## Summary of computed density of states near the Fermi level and distance to the site's neighbours for point defects in crystals that contain barium

The following table contains the calculated density of states near the Fermi level and distance to the site's neighbours for 7 point defects in crystals that contain barium. All values were obtained with r2SCAN in VASP.

```
crystal	crystal structure	defect	DOS within 0.4 eV of the Fermi level (states/eV per atom)	mean distance to neighbours (Å)
BaGa2H2	P-3m1	Al-doped, cell of 30 atoms	0.054	1.68
Ba2HfRuO6	Fm-3m	16.7% N	0.166	2.05
Ba2YCu3O7	Pmmm	16.7% In	0.182	2.08
BaIr2P2	I4/mmm	10% As	0.441	2.50
BaCu4As2	R-3m	Sn-doped, cell of 28 atoms	0.268	2.65
BaMg14Ga	Amm2	7.14% Sn	0.437	3.24
BaFe2AsP	I4mm	K-doped, cell of 25 atoms	0.695	3.65
```

Of the crystals in the table, K-doped BaFe2AsP had the largest distance to the site's neighbours (3.65 Å) and Al-doped BaGa2H2 the smallest distance to the site's neighbours (1.68 Å). On the whole, the density of states near the Fermi level and the distance to the site's neighbours rose together: crystals whose density of states near the Fermi level was higher mostly also had a larger distance to the site's neighbours. An exception was BaIr2P2 with 10% As, whose density of states near the Fermi level of 0.441 states/eV per atom exceeded the 0.268 states/eV per atom of Sn-doped BaCu4As2, while its distance to the site's neighbours of 2.50 Å was smaller than the 2.65 Å of Sn-doped BaCu4As2.